Point defects in crystals that contain tungsten and their calculated change in volume per atom and distance to the site's neighbours

The following table holds calculated values. It gives the change in volume per atom and distance to the site's neighbours for 17 point defects in crystals that contain tungsten. The calculations used rev-vdW-DF2 in VASP 6.6.1.

| crystal | crystal structure | defect | change in volume (%) | mean distance to neighbours (Å) |
|---|---|---|---|---|
| WMoTe4 | P-6m2 | Br-doped, +1% biaxial strain in the (0001) plane, cell of 24 atoms | 0.3 | 2.6280 |
| CrWSe4 | P-6m2 | Br-doped, cell of 24 atoms | -0.6 | 2.6135 |
| W2Mo2Te7Se | P3m1 | In-doped, cell of 36 atoms | 2.0 | 2.9571 |
| WMo3Se3S5 | Pm | As-doped, cell of 24 atoms | -0.3 | 2.5512 |
| TaWS4 | P-3m1 | Br-doped, cell of 36 atoms | 0.8 | 2.6553 |
| NbWTe2S2 | P-6m2 | 12.5% P | -1.0 | 2.4671 |
| TiWSe4 | P-6m2 | Sc-doped, cell of 24 atoms | 2.3 | 2.6501 |
| WMo3Te6S2 | P-6m2 | Cl-doped, cell of 36 atoms | 0.2 | 2.5851 |
| W5Te4Se2S4 | Cm | 20% Sb | 7.1 | 2.7943 |
| WTeSe | P-6m2 | 25% Ta | 1.3 | 2.7906 |
| WSe2 | P6_3/mmc | Co-doped, cell of 24 atoms | -0.1 | 2.4721 |
| WMo3Te6Se2 | P-6m2 | I-doped, cell of 36 atoms | 1.0 | 2.8093 |
| WMoO6 | Pmn2_1 | 4.17% Cl | 9.8 | 2.4510 |
| W2SeS3 | P2_1/m | 16.7% N | -1.7 | 2.0198 |
| WMoTe2Se2 | P-6m2 | 12.5% P | -1.5 | 2.4467 |
| W2Te3Se | P3m1 | 12.5% Ta | 0.4 | 2.6839 |
| TaWSe2S2 | P3m1 | P-doped, cell of 24 atoms | -0.1 | 2.4269 |

As a rule, a larger change in volume per atom goes with a larger distance to the site's neighbours in this table. WMoO6 with 4.17% Cl and W2Te3Se with 12.5% Ta form an exception. WMoO6 with 4.17% Cl has the larger change in volume per atom of the two, with 9.8 % against 0.4 %. Its distance to the site's neighbours, however, is smaller, with 2.4510 Å against 2.6839 Å. The mean distance to the site's neighbours is 2.6847 Å for the 9 crystals that contain tellurium. It is 2.4800 Å for all other crystals.